The mean nearest-neighbour distance and minimum direct gap of crystals of two elements

For 7 crystals of two elements we have calculated the mean nearest-neighbour distance and minimum direct gap with PBE, using GPAW 26.7.0, and the results are collected in the following table. Unlike the other columns, the mean atomic mass is not calculated but follows from the formula alone.

```
crystal,structure,mean nearest-neighbour distance (Å),mean atomic mass (u),minimum direct gap (eV)
MgTe,zinc blende,2.82,76.0,2.35
Si2Ge,C2/c,2.38,42.9,0.47
CdS,rock salt,2.74,72.2,1.62
InBr,CsCl type,3.46,97.4,1.05
FeAs2,Pnnm,2.37,68.6,0.44
CuI,zinc blende,2.65,95.2,1.08
SiO2,Fd-3m,1.62,20.0,5.32
```

The mean atomic mass tends to follow the mean nearest-neighbour distance. Crystals whose mean nearest-neighbour distance is larger mostly show a higher mean atomic mass, though not in every case. Exceptions exist, and MgTe and CuI provide one. Although MgTe has the larger mean nearest-neighbour distance of the two, 2.82 Å against 2.65 Å, its mean atomic mass of 76.0 u is lower than that of CuI, 95.2 u. Of all the crystals in the table, InBr has the largest mean nearest-neighbour distance, 3.46 Å, and SiO2 the smallest, 1.62 Å.